Record of Young's modulus and Poisson's ratio for crystals that contain selenium

The table below lists the Young's modulus and Poisson's ratio of 9 crystals that contain selenium, all calculated with Stillinger-Weber in LAMMPS 22 Jul 2025.

```
crystal	structure	Young's modulus (GPa)	Poisson's ratio
CdHg4Te4Se	I-4	43.18	0.3366
Hg5Te2Se2S	Imm2	44.95	0.3476
CdHg3Te3Se	Cm	45.32	0.3310
Cd5HgTe4Se2	P3m1	54.95	0.2993
Zn3Hg3Te2Se3S	P31m	62.63	0.3290
CdHg2Se2S	Imm2	64.34	0.3085
ZnCd3Se4	P-43m	80.19	0.2675
Zn4Cd2Te2SeS3	Cm	83.49	0.3074
Cd6SeS5	Cm	97.45	0.2283
```

Crystals with a higher Poisson's ratio mostly had a lower Young's modulus. One case ran the other way: CdHg2Se2S, with the higher Poisson's ratio (0.3085 against 0.2993 for Cd5HgTe4Se2), had a Young's modulus of 64.34 GPa, higher than the 54.95 GPa of Cd5HgTe4Se2.